### Comparing films that contain niobium by ionisation energy and electron affinity

Each of the 10 films that contain niobium in this table comes with its ionisation energy and electron affinity, as calculated with PBE in CP2K. The structures themselves were not relaxed in these calculations. That step had been done earlier with PBEsol.

| crystal | crystal structure | film | ionisation energy (eV) | electron affinity (eV) |
|---|---|---|---|---|
| NbSiC2(11-20) | P6_3mc | 6.4 Å | 4.13 | 3.6 |
| NbAlO4(100) | C2/m | 17.4 Å | 7.73 | 4.6 |
| LaNbSi2O8(100) | I-4m2 | 6.9 Å | 7.29 | 4.8 |
| TaNbP2(010) | Pc | 14.1 Å | 4.09 | 4.1 |
| LiNbS2(11-20) | P6_3/mmc | 6.7 Å | 3.97 | 3.9 |
| Nb2AsP(010) | Imm2 | 3.4 Å | 4.88 | 4.8 |
| YNbO4(001) | P2/c | 10.5 Å | 7.22 | 3.8 |
| ScNbO4(100) | Pmn2_1 | 8.5 Å | 5.77 | 3.2 |
| LiNbO3(0001) | R-3 | 18.9 Å | 6.92 | 2.9 |
| NbCoPb(110) | half-Heusler | 10.6 Å | 4.23 | 4.2 |

In this table, electron affinity and ionisation energy show no clear connection.